We calculate the maximum zone-centre phonon frequency without LO shift, formation energy and bulk modulus of 11 crystals that contain sulfur with PET-MAD-S 1.6, using UPET 0.3.1, and collect the results in the table below.

| crystal | max. phonon at Γ, no LO shift (cm⁻¹) | formation energy (eV/atom) | bulk modulus (GPa) |
|---|---|---|---|
| Ge8Te4Se3S (C2/m) | 175.8 | -0.0571 | 55.26 |
| HgS (zinc blende) | 147.4 | -0.2267 | 53.73 |
| Hg2SeS (Cm) | 255.4 | -0.2380 | 49.98 |
| In2Ag2SeS3 (C2) | 307.7 | -0.5749 | 50.50 |
| GaCuS2 (P3m1) | 398.5 | -0.6302 | 75.30 |
| Al4Cu4Se7S (Imm2) | 400.6 | -0.7719 | 69.32 |
| Nb2S5 (Pbam) | 496.8 | -0.7799 | 15.57 |
| Zn6TeSe3S2 (P3m1) | 325.2 | -0.8379 | 61.93 |
| Zn6TeSe3S2 (Pm) | 300.9 | -0.8487 | 62.01 |
| Zn2BeS3 (P3m1) | 606.7 | -1.0651 | 80.25 |
| ScCuSeS (Pmm2) | 348.6 | -1.2599 | 68.50 |

In most cases a higher formation energy comes with a lower maximum zone-centre phonon frequency without LO shift. A comparison of GaCuS2 and Zn6TeSe3S2 (Pm) runs against this tendency. GaCuS2 has the higher formation energy of the two (-0.6302 eV/atom against -0.8487 eV/atom), while its maximum zone-centre phonon frequency without LO shift (398.5 cm⁻¹) is higher than that of Zn6TeSe3S2 (Pm) (300.9 cm⁻¹). The maximum zone-centre phonon frequency without LO shift is highest for Zn2BeS3, at 606.7 cm⁻¹, and lowest for HgS, at 147.4 cm⁻¹.